### Table of net spin moment per atom, density of states near the Fermi level and work function for films that contain manganese

For 6 films that contain manganese, the table shows the net spin moment per atom, density of states near the Fermi level and work function. These were obtained from LDA calculations in CP2K. The geometry of each crystal was relaxed beforehand, using PBE.

```
crystal       crystal structure    film  net moment per atom (μB)  DOS within 0.2 eV of the Fermi level (states/eV per atom)  work function (eV)
Mn3Sn(0001)            P6_3/mmc   4.3 Å                     2.623                                                       1.17               4.257
MnO(001)              rock salt  11.1 Å                     2.437                                                       0.31               2.830
Mn2FeGe(100)               Ama2   4.2 Å                     2.264                                                       0.97               4.166
MnNiP(010)                 Pnma   6.9 Å                     1.108                                                       0.76               4.595
CsMn2P2(101)             I4/mmm  11.1 Å                     0.935                                                       0.56               3.669
CaMnBi2(100)             P4/nmm   9.1 Å                     0.847                                                       0.73               3.987
```

The work function is largest for MnNiP(010), with 4.595 eV. It is smallest for MnO(001), with 2.830 eV. As a tendency, the density of states near the Fermi level is higher in crystals whose work function is larger. This does not hold for every pair. MnNiP(010) does not fit the pattern when set beside Mn3Sn(0001). Its work function is larger (4.595 eV against 4.257 eV). Its density of states near the Fermi level is lower (0.76 states/eV per atom against 1.17 states/eV per atom).